Point defects in crystals that contain tantalum: change in volume per atom and maximum gap near the Fermi level

The table lists the change in volume per atom and maximum gap near the Fermi level of 16 point defects in crystals that contain tantalum, calculated with PBEsol in VASP.

| crystal | crystal structure | defect | change in volume (%) | max. gap near the Fermi level (eV) |
|---|---|---|---|---|
| Cs3TaO8 | I-42m | Cl-doped, cell of 24 atoms | 10.568 | 2.14 |
| Li2TaNbO6 | R3 | Pb-doped, cell of 40 atoms | 5.624 | 2.07 |
| RbLiTa2O6 | Pmm2 | 16.7% F | 3.000 | 2.12 |
| Sc2TaNbO8 | P2 | Cd-doped, cell of 24 atoms | 2.453 | 3.54 |
| K3TaNb2O9 | Cm | 11.1% N | 1.326 | 0.87 |
| Li3TaO4 | I-43m | Zn-doped, cell of 32 atoms | 1.052 | 3.19 |
| ScTaO4 | Cmmm | Hf-doped, −3% biaxial strain in the (100) plane, cell of 24 atoms | 0.811 | 2.82 |
| YTaO4 | P2/c | 6.25% N | 0.635 | 2.81 |
| Y2TaNbO8 | P2 | 6.25% N | 0.473 | 2.56 |
| TaCu3S4 | P-43m | 8.33% Zn | 0.273 | 1.77 |
| LuYTa2O8 | C2 | W-doped, cell of 24 atoms | -0.065 | 3.03 |
| TaCuS3 | Pnma | Nb-doped, cell of 40 atoms | -0.112 | 0.30 |
| LaTaO4 | Cmc2_1 | Nb-doped, cell of 24 atoms | -0.191 | 3.19 |
| LaScTa2O8 | Cm | P-doped, cell of 24 atoms | -0.339 | 1.42 |
| Sr2TaAlO6 | C2/m | Si-doped, cell of 40 atoms | -1.173 | 3.52 |
| La2TaNbO8 | P2 | Lu-doped, cell of 24 atoms | -3.304 | 3.50 |

Of these, Cd-doped Sc2TaNbO8 has the largest maximum gap near the Fermi level (3.54 eV) and Nb-doped TaCuS3 the smallest maximum gap near the Fermi level (0.30 eV). The change in volume per atom gives no clear guide to the maximum gap near the Fermi level here.